**Screening of point defects in crystals that contain silicon by density of states near the Fermi level and defect formation energy**

The table below lists the density of states near the Fermi level and defect formation energy of 16 point defects in crystals that contain silicon, all calculated with PBE in ABINIT.

| crystal | crystal structure | defect | DOS within 0.4 eV of the Fermi level (states/eV per atom) | defect formation energy (eV) |
|---|---|---|---|---|
| Ta2Si | antifluorite | Si vacancy, cell of 23 atoms | 0.710 | 2.444 |
| TiSi | Cmmm | Ti vacancy, cell of 31 atoms | 0.661 | 1.475 |
| Hf5Si3 | P6_3/mcm | Si vacancy, cell of 31 atoms | 0.602 | 3.857 |
| TiTaSi2 | Immm | Ta vacancy, +1% biaxial strain in the (010) plane, cell of 31 atoms | 0.562 | 1.785 |
| ZrTaSi2 | R-3m | H interstitial, cell of 29 atoms | 0.487 | 0.518 |
| VWSi2C4 | P3m1 | C vacancy (next to 3 Si and 1 V), cell of 31 atoms | 0.478 | 1.954 |
| TiSi2 | Fddd | Si vacancy, cell of 35 atoms | 0.457 | 2.442 |
| ZrTiSi4 | F222 | Zr vacancy, cell of 35 atoms | 0.427 | 3.848 |
| WSiC2 | P6_3mc | Si-on-C antisite (3-fold site), cell of 32 atoms | 0.407 | 2.631 |
| TaW3Si8 | Pmmm | Si vacancy (next to 5 Si, 1 Ta and 4 W), cell of 23 atoms | 0.322 | 2.666 |
| Pt2Si | I4/mmm | Si vacancy, cell of 23 atoms | 0.313 | 2.564 |
| Co3NiSi8 | Cmmm | Si-on-Co antisite (site 1 of 2), cell of 24 atoms | 0.270 | 3.008 |
| TaSiC2 | P3m1 | C vacancy (next to 4 Ta), cell of 31 atoms | 0.259 | 0.765 |
| NbWMoSi6 | I4mm | Mo-on-W antisite, cell of 36 atoms | 0.229 | −0.429 |
| WMoSi4 | P4/mmm | Mo vacancy, cell of 23 atoms | 0.188 | 3.907 |
| Si4GeC3 | P-43m | C vacancy, cell of 31 atoms | 0.046 | −0.864 |

Across this set, knowing the density of states near the Fermi level of a crystal says little about its defect formation energy.

Each defect is neutral, and any atom added or removed is exchanged with its pure element.